**Comparing band gaps in crystals that contain magnesium**

The table below collects the band gaps for 12 crystals that contain magnesium, computed with PBEsol in Quantum ESPRESSO. Keep in mind that the mean atomic mass is not an output of the calculations, because the formula fixes it.

| crystal | structure | band gap (eV) | mean atomic mass (u) |
|---|---|---|---|
| Mg3ZnF8 | Imm2 | 5.30 | 24.2 |
| Mg3Hf4SnO12 | Im-3 | 3.97 | 54.9 |
| Mg2CrSO8 | Amm2 | 2.57 | 21.7 |
| MgSc2Ga2CdO8 | Pm | 2.45 | 35.3 |
| LiMg14BiO16 | P4/mmm | 2.38 | 25.4 |
| Mg2Zn2SiGeO8 | Cm | 2.13 | 29.1 |
| MgCd4Te3Se2 | Imm2 | 0.75 | 101.5 |
| MgPbSeS | P-6m2 | 0.68 | 85.6 |
| MgCdO2 | P4/mmm | 0.29 | 42.2 |
| Mg4AuRh3 | Im-3m | 0.00 | 75.4 |
| SrMg2Tl | P4/mmm | 0.00 | 85.2 |
| LaMg2Pt9 | R-3m | 0.00 | 161.9 |

Most of the time, the crystal with the larger band gap is the one with the lower mean atomic mass. One exception is Mg3Hf4SnO12 against LiMg14BiO16: Mg3Hf4SnO12 has the larger band gap (3.97 eV against 2.38 eV), yet its mean atomic mass is higher, 54.9 u against 25.4 u. Look also at MgCd4Te3Se2 and Mg4AuRh3. With 0.75 eV against 0.00 eV, MgCd4Te3Se2 has the larger band gap, but its mean atomic mass of 101.5 u is higher than the 75.4 u of Mg4AuRh3, so this pair breaks the tendency as well.